Here we collect calculated values of the maximum shift of a host atom, density of states near the Fermi level and defect formation energy for 11 point defects in crystals that contain gallium. Every value comes from r2SCAN calculations run in the unnamed plane-wave code.

| crystal | crystal structure | defect | max. shift of a host atom (Å) | DOS within 0.4 eV of the Fermi level (states/eV per atom) | defect formation energy (eV) |
|---|---|---|---|---|---|
| Nb6AlGa | Pm-3 | Al vacancy, cell of 31 atoms | 0.0 | 1.20 | 4.10 |
| Al2Ga4PN5 | P3m1 | N vacancy (site 3 of 5), cell of 35 atoms | 0.5 | 0.10 | 3.53 |
| Hf3GaC | Cmcm | Hf-on-Ga antisite, cell of 30 atoms | 0.1 | 0.50 | 2.84 |
| Ga3InSb2As2 | Pmm2 | In interstitial, cell of 33 atoms | 0.3 | 0.18 | 2.74 |
| Ga2InAu2 | P6_3/mmc | Au vacancy, cell of 29 atoms | 0.3 | 0.35 | 1.43 |
| Ga7Pt3 | Im-3m | Ga vacancy (7-fold site), cell of 39 atoms | 0.4 | 0.26 | 1.09 |
| V5Ga2C3 | R-3m | V-on-Ga antisite, cell of 40 atoms | 0.0 | 0.55 | 1.04 |
| GaAlSb2 | C2/m | H interstitial, cell of 33 atoms | 0.2 | 0.35 | 0.64 |
| SrGa2NiPt | P4/nmm | Ni vacancy, cell of 29 atoms | 0.1 | 0.48 | 0.48 |
| ScZrGa2Ge2 | Amm2 | Sc-on-Ge antisite (next to 4 Ga, 2 Ge, 4 Sc and 2 Zr), cell of 36 atoms | 0.2 | 0.44 | 0.14 |
| GaInBAs3 | P3m1 | Ga-on-In antisite, cell of 24 atoms | 0.2 | 0.04 | -0.58 |

We find no clear pattern linking the density of states near the Fermi level to the defect formation energy in this set. For the defect formation energy, the extremes are the Al vacancy in Nb6AlGa (4.10 eV) and the Ga-on-In antisite in GaInBAs3 (-0.58 eV), the former being the highest and the latter the lowest. The energies below are for neutral defects, where atoms are exchanged with the pure elements.